## Data set of crystals that contain vanadium: minimum optical phonon frequency, maximum zone-centre phonon frequency without LO shift and volume per atom

The table below gives minimum optical phonon frequency, maximum zone-centre phonon frequency without LO shift and volume per atom for 8 crystals that contain vanadium, calculated with SevenNet-l3i5 using SevenNet 0.13.0. The mean atomic mass is included for reference. It follows from the formula and involves no calculation of the crystal.

```
crystal,structure,mean atomic mass (u),min. optical phonon at Γ (cm⁻¹),"max. phonon at Γ, no LO shift (cm⁻¹)",volume per atom (Å³)
TiVN2,Pmm2,31.71,170,653.33,9.23
V3Si,Fm-3m,45.23,186,294.64,12.99
Ti2VWO8,Cmmm,38.21,-95,723.93,11.10
VRuCN,P6_3mc,44.51,-103,923.07,9.69
Ba2VAsN4,P4mm,57.07,-264,759.71,16.24
V2WCN2,Pm,54.29,-68,724.63,10.07
VFeRu2,Heusler,77.23,79,148.94,13.54
BaVBi2,I4/mmm,151.56,20,160.76,33.22
```

The maximum zone-centre phonon frequency without LO shift and the minimum optical phonon frequency mostly move in opposite directions: a higher maximum zone-centre phonon frequency without LO shift usually comes with a lower minimum optical phonon frequency. Compare TiVN2 with BaVBi2. Although TiVN2 has the higher maximum zone-centre phonon frequency without LO shift (653.33 cm⁻¹, against 160.76 cm⁻¹), its minimum optical phonon frequency of 170 cm⁻¹ is higher than the 20 cm⁻¹ of BaVBi2. A further exception is V3Si. Its maximum zone-centre phonon frequency without LO shift is higher than that of VFeRu2 (294.64 cm⁻¹ against 148.94 cm⁻¹), but its minimum optical phonon frequency is higher (186 cm⁻¹ against 79 cm⁻¹).

Negative entries in the phonon frequency table are how we record imaginary frequencies. An imaginary frequency means the structure is not stable in this form.